# Calculated energy above the bulk and layer spacing of sheets that contain selenium

The data cover 11 sheets that contain selenium. Their energy above the bulk and layer spacing were computed in MACE at the MACE-MPA-0+D3(BJ) level.

```
crystal          form  energy above the bulk (J/m²)  layer spacing (Å)
WTeSe        3 layers                         0.687             6.5805
Bi2Se2S      3 layers                         0.373             9.4045
WMoSe4       3 layers                         0.507             6.6063
W2MoSe2S4    2 layers                         0.523             6.2581
Hf3SnSe2S6   2 layers                         0.410             5.7332
HfPtSe2S2    2 layers                         0.581             6.0217
InBiSe3      3 layers                         0.380             9.4047
Al2SeS       3 layers                         0.184             8.1875
GeSn3Se8     2 layers                         0.387             6.0148
Cu2Bi2SeSO2  2 layers                         2.293             8.4948
Hf2SeS3      3 layers                         0.419             5.8219
```

Knowing the layer spacing of a crystal here gives no clear hint about its energy above the bulk. A mean energy above the bulk of 1.015 J/m² holds for the 3 crystals that contain bismuth. The remaining crystals give a mean of 0.462 J/m². The highest energy above the bulk in the table belongs to Cu2Bi2SeSO2, at 2.293 J/m². The lowest belongs to Al2SeS, at 0.184 J/m².